Using GPAW 26.7.0 and the PBEsol method, we computed the band gap and mean nearest-neighbour distance for 8 crystals of space group Imm2 that contain selenium, and the table gathers them in one place.

| crystal | band gap (eV) | mean nearest-neighbour distance (Å) |
|---|---|---|
| In3BiTe4Se2 | 0.00 | 2.99 |
| BiAs3Te4Se2 | 0.00 | 2.87 |
| GeBi2Te3Se | 0.00 | 2.83 |
| Cd2PbSe3 | 1.41 | 2.67 |
| ZrHfSi2SeS | 0.00 | 2.62 |
| MgCd2SeS2 | 1.47 | 2.49 |
| Zn3SeS2 | 1.70 | 2.34 |
| Zn5SeS4 | 1.77 | 2.33 |

- There is a general tendency in the table for a larger mean nearest-neighbour distance to go along with a smaller band gap.
- Compare Cd2PbSe3 and ZrHfSi2SeS: the mean nearest-neighbour distance is larger for Cd2PbSe3 (2.67 Å, against 2.62 Å), while the band gap is larger (1.41 eV, against 0.00 eV).
- The mean nearest-neighbour distance ranges from 2.33 Å for Zn5SeS4 up to 2.99 Å for In3BiTe4Se2.

Band gaps from PBEsol generally fall short of the measured ones.